**Minimum direct gap and refractive index of crystals that contain magnesium**

We calculate the minimum direct gap and refractive index of 7 crystals that contain magnesium. We use PBEsol and run the calculations in Quantum ESPRESSO. The table below shows the results. We take the structures as relaxed with PBE. The mean atomic mass is not a calculated result. It follows from the formula alone.

```
crystal	minimum direct gap (eV)	mean atomic mass (u)	long-wavelength refractive index
MgF2 (rutile)	6.70	20.77	1.4
Na2MgC2O6 (R-3)	4.49	17.30	1.6
MgO (rock salt)	4.38	20.15	1.8
Mg3ZnO4 (P-43m)	2.57	25.29	1.9
Mg4HfN4 (P-43m)	2.59	36.86	2.4
Mg4ZrN4 (P-43m)	2.74	27.16	2.4
SrMg2N2 (P-3m1)	1.67	32.85	2.5
```

The table shows a trend. The refractive index is usually lower in crystals whose minimum direct gap is larger. An exception is Mg4ZrN4 against Mg3ZnO4: Mg4ZrN4 has the larger minimum direct gap of the two (2.74 eV against 2.57 eV), yet its refractive index of 2.4 is higher than that of Mg3ZnO4 (1.9).